## Band gap and effective electron mass of crystals of three elements

The table lists the band gap and effective electron mass of 19 crystals of three elements, calculated with PBE+rVV10L in VASP 6.6.1. The geometries used here come from earlier relaxations with PBEsol. No calculation is needed for the mean atomic mass, since the formula determines it.

| crystal | structure | mean atomic mass (u) | band gap (eV) | electron mass (mₑ) |
|---|---|---|---|---|
| Li3PO4 | I4/mmm | 14.47 | 2.581 | 1.06 |
| Li3AsO4 | I4/mmm | 19.97 | 1.482 | 1.00 |
| Li3SbO4 | I4/mmm | 25.82 | 1.911 | 0.59 |
| Si5SnC6 | P3m1 | 27.60 | 0.646 | 0.41 |
| Ge2CO6 | C2 | 28.14 | 3.697 | 0.51 |
| Si3Ge3N8 | Pm | 29.59 | 3.273 | 0.37 |
| NbAlO4 | Pmn2_1 | 30.65 | 2.487 | 1.26 |
| Na3AgF4 | Pm-3m | 31.60 | 1.115 | 0.49 |
| Sc4GaN5 | R-3m | 31.96 | 0.317 | 0.30 |
| HfSi5C6 | P3m1 | 32.58 | 1.024 | 0.92 |
| ZrSiC2 | R3m | 35.83 | 0.984 | 0.49 |
| ZrGeO4 | Pmma | 37.98 | 2.408 | 0.41 |
| Sn2CO6 | C2 | 38.38 | 1.413 | 0.32 |
| CsCu2F3 | Cmcm | 52.83 | 1.021 | 1.38 |
| PbSe2O5 | P2_1/c | 55.64 | 3.021 | 1.81 |
| Zr3HfS8 | C2/c | 59.05 | 0.859 | 0.74 |
| NbBiO4 | Cmmm | 60.98 | 1.274 | 0.51 |
| Hf3Ge3N8 | Pm | 61.82 | 1.716 | 0.40 |
| Pb2SeS | P3m1 | 131.36 | 1.102 | 0.28 |

PbSe2O5 has the largest effective electron mass in the table, 1.81 mₑ, and Pb2SeS has the smallest effective electron mass, 0.28 mₑ. Sorting the rows by band gap leaves the effective electron mass without any recognisable pattern. The mean effective electron mass is 0.36 mₑ among the 3 crystals that contain nitrogen and 0.76 mₑ among the rest.